For 13 crystals that contain indium, the table shows the elastic constant C12, maximum zone-centre phonon frequency without LO shift and elastic constant C11. These were obtained from PET-MAD-S 1.6 calculations in UPET. The column with the mean atomic mass is not a computed result. It is derived from the formula.

```
crystal     structure  C12 (GPa)  mean atomic mass (u)  max. phonon at Γ, no LO shift (cm⁻¹)  C11 (GPa)
ScInO3       P6_3/mmc      173.5                 41.55                                685.45      270.1
Ti4InSbC2       P-6m2       76.5                 56.51                                593.65      236.5
V3InCu3Pd        P4mm      111.1                 70.59                                280.23      184.0
NaInW2O8          I-4       81.5                 52.79                                920.98      165.8
GaInS3            R32       81.3                 56.14                                361.00      138.3
AlInTeC           R3m       41.5                 70.35                                701.41      136.3
Al2GaInSe6         R3       61.7                 71.23                                302.68      125.8
NaInF4           R-3m       70.9                 35.63                                489.91      125.1
Al2In4As5P       P3m1       46.5                 76.57                                419.73      105.2
Al2GaInSb4        R3m       31.3                 90.69                                319.34       84.8
Li2AlInS4         I-4       29.9                 35.49                                429.28       60.0
Cs2LiInI6      P4/mmm        6.5                114.90                                188.63       36.2
RbInPbP2        P-4m2       49.6                 93.89                                223.76       23.0
```

The elastic constant C12 and the elastic constant C11 tend to rise together. Where the elastic constant C12 is higher, the elastic constant C11 is mostly higher too. RbInPbP2 does not fit the pattern when set beside Al2GaInSb4. Its elastic constant C12 is higher (49.6 GPa against 31.3 GPa). Its elastic constant C11 is lower (23.0 GPa against 84.8 GPa). The 5 crystals that contain aluminium have a mean elastic constant C12 of 42.2 GPa. For the others, the mean is 81.4 GPa. At the top of the range in elastic constant C12 stands ScInO3, with 173.5 GPa. At the bottom stands Cs2LiInI6, with 6.5 GPa.